The table below lists the transverse speed of sound, shear modulus and maximum zone-centre phonon frequency without LO shift of 13 crystals that contain palladium, all calculated with PET-OMat-S in UPET.

| crystal | transverse speed of sound (km/s) | shear modulus (GPa) | max. phonon at Γ, no LO shift (cm⁻¹) |
|---|---|---|---|
| BaPd2Bi2 (P4/mmm) | 1.31 | 15.62 | 153.36 |
| ZrInAuPd (P4mm) | 1.41 | 21.19 | 175.79 |
| AgPdSn (I4/mmm) | 1.71 | 27.84 | 176.87 |
| SrZrPd2Bi2 (R3m) | 1.81 | 27.92 | 182.43 |
| Zn3Pd3GeSn (Pm) | 1.43 | 18.71 | 184.14 |
| Ni2Pd (Immm) | 2.60 | 67.43 | 227.95 |
| Fe2Ni2Pd3Pt (Amm2) | 2.54 | 73.34 | 229.03 |
| NiPd (C2/m) | 2.34 | 56.96 | 249.81 |
| MnCoNiPd (Pmmm) | 2.89 | 77.03 | 254.09 |
| Co3Pd (P-6m2) | 2.91 | 81.98 | 279.28 |
| FeCo6Pd (Pmm2) | 3.08 | 89.05 | 300.08 |
| Pd2SiGe (P2_1/m) | 2.36 | 45.30 | 333.27 |
| Ni3PdSiGe (P3m1) | 2.47 | 52.38 | 350.56 |

Shear modulus and transverse speed of sound broadly move in the same direction in this set: a higher shear modulus tends to come with a higher transverse speed of sound. For ZrInAuPd and Zn3Pd3GeSn, the shear modulus is 21.19 GPa and 18.71 GPa, and the transverse speed of sound is 1.41 km/s and 1.43 km/s. Here the crystal with the higher shear modulus has the lower transverse speed of sound, against the tendency.

Averaged over the 3 crystals that contain cobalt, the transverse speed of sound comes to 2.96 km/s, compared with 2.00 km/s for the remaining ones. The highest transverse speed of sound in the table belongs to FeCo6Pd (3.08 km/s). The lowest belongs to BaPd2Bi2 (1.31 km/s).